Calculated density of states near the Fermi level and Fermi velocity for crystals that contain carbon

For 14 crystals that contain carbon, density of states near the Fermi level and Fermi velocity were calculated with WC in FLEUR. The table sums up what came out. Before these calculations, the structures were relaxed with a different method, PBE. The mean atomic mass in the table is not a calculated result. It follows directly from the formula.

| crystal | structure | DOS within 0.2 eV of the Fermi level (states/eV per atom) | mean Fermi velocity (×10⁵ m/s) | mean atomic mass (u) |
|---|---|---|---|---|
| NbVC2 | P-6m2 | 0.822 | 2.82 | 42.0 |
| AlC | P6_3/mmc | 0.557 | 5.05 | 19.5 |
| HfVCN | R3m | 0.465 | 3.90 | 63.9 |
| TiNbSiC | P4/mmm | 0.450 | 4.82 | 45.2 |
| TaC | P6_3/mmc | 0.433 | 6.21 | 96.5 |
| Nb2CN | P4/mmm | 0.429 | 8.13 | 53.0 |
| TaNbC2 | P4/mmm | 0.340 | 8.56 | 74.5 |
| SiC | WC type | 0.293 | 10.71 | 20.0 |
| WC | NiAs type | 0.280 | 3.85 | 97.9 |
| Si2GeC | P3m1 | 0.246 | 4.98 | 35.2 |
| TiC | WC type | 0.206 | 2.58 | 29.9 |
| Ge3C | P3m1 | 0.200 | 4.53 | 57.5 |
| SiC | rock salt | 0.160 | 5.04 | 20.0 |
| TiC | rock salt | 0.152 | 5.61 | 29.9 |

There is no obvious pattern connecting mean atomic mass with density of states near the Fermi level in the table. Crystals that contain niobium (4 of them) average 0.510 states/eV per atom in density of states near the Fermi level, compared with 0.299 states/eV per atom for the remainder.